Mean nearest-neighbour distance and surface energy for a set of films that contain gold

Here we compare 15 films that contain gold. For each one the table gives the mean nearest-neighbour distance and surface energy. The values come from r2SCAN calculations in VASP.

| crystal | crystal structure | film | mean nearest-neighbour distance (Å) | surface energy (J/m²) |
|---|---|---|---|---|
| Au4IN(100) | I-4m2 | 7.2 Å | 2.17 | -0.1 |
| K2Au3(100) | Immm | 4.8 Å | 3.03 | 0.4 |
| Ca3Au(010) | Pnma | 9.7 Å | 3.01 | 0.5 |
| AuW(110) | CsCl type | 9.0 Å | 2.73 | 0.6 |
| CuAgAu2Sn2(100) | Immm | 7.9 Å | 2.69 | 0.7 |
| NiAuSn(001) | I4/mmm | 12.5 Å | 2.66 | 0.7 |
| Ga2Au(111) | antifluorite | 14.0 Å | 2.63 | 0.7 |
| Li2GaAu(110) | F-43m | 8.7 Å | 2.60 | 0.9 |
| Ag5Au4(110) | I4/mmm | 6.1 Å | 2.86 | 1.0 |
| MgAl2AgAu2(10-10) | P-3m1 | 3.9 Å | 2.59 | 1.2 |
| Au8Pt(001) | I4/mmm | 4.1 Å | 2.80 | 1.2 |
| MgGaAu2(10-10) | P6_3/mmc | 7.6 Å | 2.65 | 1.2 |
| Cu3Au(111) | Cu3Au type | 4.3 Å | 2.57 | 1.3 |
| YAuSn(110) | half-Heusler | 9.4 Å | 2.84 | 1.3 |
| AgAu3Pd2(010) | C2/m | 12.8 Å | 2.80 | 1.4 |

Au4IN(100) shows the lowest surface energy, -0.1 J/m². AgAu3Pd2(010) shows the highest, 1.4 J/m². In this table the surface energy and the mean nearest-neighbour distance show no clear relation.